### Crystals that contain titanium: formation energy and volume per atom

We start with a table of 15 crystals that contain titanium. Its columns show the formation energy and volume per atom, each calculated with CP2K at the LDA level.

| crystal | structure | formation energy (eV/atom) | volume per atom (Å³) |
|---|---|---|---|
| Ti2Si | Fd-3m | -0.1107 | 16.32 |
| TiAs | NiAs type | -1.0192 | 16.68 |
| LaTiO3 | cubic perovskite | -3.5576 | 11.68 |
| TiO2 | P2_1/c | -3.4155 | 9.26 |
| TiNi3 | Cu3Au type | -0.5218 | 10.91 |
| TiO2 | P3_221 | -3.1721 | 19.09 |
| Zr5TiN6 | C2/m | -2.2314 | 11.19 |
| RbTi2PC | P4mm | -0.4281 | 21.88 |
| TiSe | NiAs type | -1.2586 | 16.16 |
| Sc2Ti2O7 | C2/m | -3.6232 | 12.58 |
| TiAl2B6 | R-3m | -0.3661 | 8.18 |
| TiMoH | Cm | -0.2960 | 10.89 |
| ZrTiS4 | P2_1/m | -1.6033 | 17.76 |
| Ti2SiGe | Pmmm | -0.5467 | 14.51 |
| TiO2 | Fd-3m | -3.1667 | 23.59 |

The volume per atom ranges from 8.18 Å³ for TiAl2B6 up to 23.59 Å³ for TiO2 (Fd-3m). There is no clear link between the volume per atom and the formation energy among these crystals.